### Computed minimum direct gap, electron affinity and mean nearest-neighbour distance of films that contain lead

Below are calculated minimum direct gap, electron affinity and mean nearest-neighbour distance for 11 films that contain lead. The calculations used PBEsol and ran in VASP.

<table>
<tr><th>crystal</th><th>crystal structure</th><th>film</th><th>minimum direct gap (eV)</th><th>electron affinity (eV)</th><th>mean nearest-neighbour distance (Å)</th></tr>
<tr><td>Pb5TeSe4(100)</td><td>C2/m</td><td>12.6 Å</td><td>0.648</td><td>3.971</td><td>2.8959</td></tr>
<tr><td>SnPb3Te2Se2(100)</td><td>C2/m</td><td>21.6 Å</td><td>0.206</td><td>3.713</td><td>3.0008</td></tr>
<tr><td>SnPb2Te2Se(100)</td><td>Imm2</td><td>4.4 Å</td><td>0.763</td><td>3.618</td><td>2.8635</td></tr>
<tr><td>Sn4PbSe5(100)</td><td>I4/mmm</td><td>4.2 Å</td><td>1.369</td><td>3.598</td><td>2.7596</td></tr>
<tr><td>SnPbTeS(11-20)</td><td>R3m</td><td>4.3 Å</td><td>1.347</td><td>3.498</td><td>2.7181</td></tr>
<tr><td>Pb3SeS2(11-20)</td><td>P-3m1</td><td>8.4 Å</td><td>1.253</td><td>3.436</td><td>2.7472</td></tr>
<tr><td>Mg2Pb(111)</td><td>antifluorite</td><td>8.0 Å</td><td>0.224</td><td>3.326</td><td>2.9021</td></tr>
<tr><td>Pb2SeS(11-20)</td><td>P3m1</td><td>7.6 Å</td><td>1.652</td><td>3.091</td><td>2.7265</td></tr>
<tr><td>PbClF(100)</td><td>P4/nmm</td><td>8.1 Å</td><td>3.842</td><td>2.934</td><td>2.5220</td></tr>
<tr><td>PbF2(111)</td><td>fluorite</td><td>10.2 Å</td><td>4.223</td><td>2.440</td><td>2.4821</td></tr>
<tr><td>Ba2PbAs2(100)</td><td>Cmc2_1</td><td>4.5 Å</td><td>1.138</td><td>1.429</td><td>2.9576</td></tr>
</table>

The mean nearest-neighbour distance ranges from 2.4821 Å for PbF2(111) up to 3.0008 Å for SnPb3Te2Se2(100). Sort the crystals by minimum direct gap, and the mean nearest-neighbour distance mostly falls as you go. Not every crystal fits. Ba2PbAs2(100) has a larger minimum direct gap than Pb5TeSe4(100), 1.138 eV against 0.648 eV. Yet its mean nearest-neighbour distance is larger, 2.9576 Å against 2.8959 Å.